## Calculated lattice parameter a and maximum zone-centre phonon frequency without LO shift for crystals with the antifluorite structure

The table below lists lattice parameter a and maximum zone-centre phonon frequency without LO shift for 7 crystals with the antifluorite structure. All values are calculated, using WC in GPAW.

| crystal | a (Å) | max. phonon at Γ, no LO shift (cm⁻¹) |
|---|---|---|
| Li2O | 4.646 | 530.21 |
| Ga2Au | 6.111 | 151.38 |
| In2Ge | 6.763 | 119.61 |
| K2Se | 7.616 | 120.49 |
| In2Si | 6.647 | 178.69 |
| K2S | 7.339 | 164.10 |
| K2Te | 8.099 | 110.01 |

For maximum zone-centre phonon frequency without LO shift, Li2O is at the top with 530.21 cm⁻¹. K2Te is at the bottom with 110.01 cm⁻¹. If you sort by lattice parameter a, the maximum zone-centre phonon frequency without LO shift mostly drops as you go. A larger lattice parameter a tends to mean a lower maximum zone-centre phonon frequency without LO shift. It doesn't hold for every pair. K2Se has a lattice parameter a of 7.616 Å and In2Ge one of 6.763 Å. Still, the maximum zone-centre phonon frequency without LO shift of K2Se (120.49 cm⁻¹) is higher than that of In2Ge (119.61 cm⁻¹). Look at K2S 164.10 cm⁻¹, K2Se 120.49 cm⁻¹, K2Te 110.01 cm⁻¹. One element goes down its group, and the maximum zone-centre phonon frequency without LO shift goes down every time.